## Silver-doped crystals compared by substitution energy and change in volume per atom

For 10 silver-doped crystals we tabulate the substitution energy and change in volume per atom. These are computed results, obtained with PBEsol using Quantum ESPRESSO.

| crystal | crystal structure | defect | substitution energy (eV) | change in volume (%) |
|---|---|---|---|---|
| MoN | P6_3/mmc | Ag-doped, cell of 32 atoms | 4.4 | 1.43 |
| BaPd2 | cubic Laves | Ag-doped, cell of 24 atoms | 0.7 | 0.84 |
| Ta2W2Mo | R3m | Ag-doped, cell of 35 atoms | 2.5 | 0.41 |
| Zr3Au | Pm-3n | Ag-doped, cell of 32 atoms | 1.3 | 0.21 |
| SrTiO3 | cubic perovskite | Ag-doped, cell of 40 atoms | 7.9 | −0.31 |
| InPt3 | Cu3Au type | Ag-doped, cell of 32 atoms | 1.9 | −0.43 |
| ZnCdO2 | P3m1 | Ag-doped, cell of 36 atoms | 2.7 | −0.65 |
| Ti3In | P6_3/mmc | Ag-doped, cell of 24 atoms | 1.2 | −0.82 |
| Cd4Te2SeS | R3m | Ag-doped, cell of 32 atoms | 1.3 | −0.86 |
| SrF2 | fluorite | Ag-doped, cell of 24 atoms | 9.4 | −1.75 |

Sorting the crystals by substitution energy does not bring any clear order to the change in volume per atom. The substitution energy ranges from 0.7 eV for Ag-doped BaPd2 up to 9.4 eV for Ag-doped SrF2.

For the defects, which are neutral, the energies are quoted relative to exchanging atoms with the pure elements.